**Computed minimum optical phonon frequency and density of crystals of space group C2/m**

Let's look at 9 crystals of space group C2/m. We use the unnamed code with r2SCAN+D3(BJ) to calculate their minimum optical phonon frequency and density, and the table sums them up.

| crystal | min. optical phonon at Γ (cm⁻¹) | density (g/cm³) |
|---|---|---|
| PS2 | -222.8 | 2.6 |
| PaBr3O | 24.9 | 5.6 |
| BiI | 21.2 | 6.8 |
| GaS | 66.3 | 3.9 |
| In2Ge2O7 | -31.5 | 5.7 |
| MgP2O6 | -281.9 | 3.1 |
| ZnCdCl4 | 60.2 | 3.9 |
| Y2Si2O7 | 110.3 | 4.0 |
| HfTeSe | 57.0 | 7.5 |

Knowing the density of a crystal here tells us little about its minimum optical phonon frequency.

Check the signs in the phonon table. A negative entry means the frequency is imaginary, and with an imaginary frequency the structure cannot stay stable in this form.